Outward shift of the neighbours and maximum shift of a host atom across a set of hafnium vacancies in crystals that contain sulfur

The table lists outward shift of the neighbours and maximum shift of a host atom for 9 hafnium vacancies in crystals that contain sulfur. All values were calculated with PBE+D3(BJ) in the unnamed code.

```
crystal      crystal structure                                                                  defect  mean outward shift of neighbours (Å)  max. shift of a host atom (Å)
Hf5Se3S7                  P3m1                              Hf vacancy (site 3 of 5), cell of 44 atoms                                 0.256                          1.877
HfSeS                     P3m1  Hf vacancy, +1.5% biaxial strain in the (0001) plane, cell of 26 atoms                                 0.208                          0.968
Hf2TeSe2S                 P3m1                    Hf vacancy (next to 3 Se and 3 Te), cell of 23 atoms                                 0.055                          0.351
ZrHf3Se3S5                  Cm                     Hf vacancy (next to 4 S and 2 Se), cell of 23 atoms                                 0.021                          0.913
HfNbSnS6                  P3m1                                            Hf vacancy, cell of 35 atoms                                 0.003                          0.085
ZrHf4Ti3S16              P-3m1                              Hf vacancy (site 2 of 2), cell of 23 atoms                                -0.015                          0.035
HfSnS4                   P-3m1                                            Hf vacancy, cell of 23 atoms                                -0.019                          0.065
Hf3Se5S                   P3m1                              Hf vacancy (site 3 of 3), cell of 62 atoms                                -0.043                          0.070
ZrHfTe2S2                 P3m1                                            Hf vacancy, cell of 23 atoms                                -0.062                          0.364
```

The outward shift of the neighbours ranges from -0.062 Å for the Hf vacancy in ZrHfTe2S2 to 0.256 Å for the Hf vacancy in Hf5Se3S7. Sorting by maximum shift of a host atom gives a rough picture of the outward shift of the neighbours. Crystals with a larger maximum shift of a host atom mostly also have a larger outward shift of the neighbours.

The tendency does not hold for every pair. For the Hf vacancy in ZrHfTe2S2, the maximum shift of a host atom is larger than for the Hf vacancy in ZrHf4Ti3S16 (0.364 Å and 0.035 Å), but the outward shift of the neighbours is smaller (-0.062 Å and -0.015 Å). The mean outward shift of the neighbours is 0.099 Å for the 5 crystals that contain selenium and -0.023 Å for all others.